# Table of effective hole mass and band gap for crystals of space group R3m

The table below lists the effective hole mass and band gap of 10 crystals of space group R3m, all calculated with LDA (VWN) in FLEUR. Structural relaxation was done separately, with PBEsol, before the properties were calculated.

| crystal | hole mass (mₑ) | band gap (eV) |
|---|---|---|
| MgZnSe2 | 0.293 | 1.4 |
| MgTiO3 | 1.466 | 2.2 |
| CdPb3Se2S2 | 0.246 | 0.4 |
| SrZrO3 | 1.320 | 3.4 |
| Al2AsP | 0.272 | 1.3 |
| ScInN2 | 0.929 | 1.3 |
| CdPbSeS | 0.417 | 0.4 |
| AlBiO3 | 1.391 | 2.4 |
| ZrSiC2 | 0.751 | 0.9 |
| ScAl2InN4 | 0.700 | 1.5 |

In general, the effective hole mass is larger where the band gap is larger, with some exceptions. Not every pair follows this rule. With 1.4 eV against 0.9 eV, MgZnSe2 has a larger band gap than ZrSiC2, but its effective hole mass is smaller: 0.293 mₑ compared with 0.751 mₑ. Averaged over the 3 crystals that contain oxygen, the band gap is 2.7 eV. For the remaining crystals the mean is 1.0 eV. It is common for LDA (VWN) to give band gaps smaller than those measured.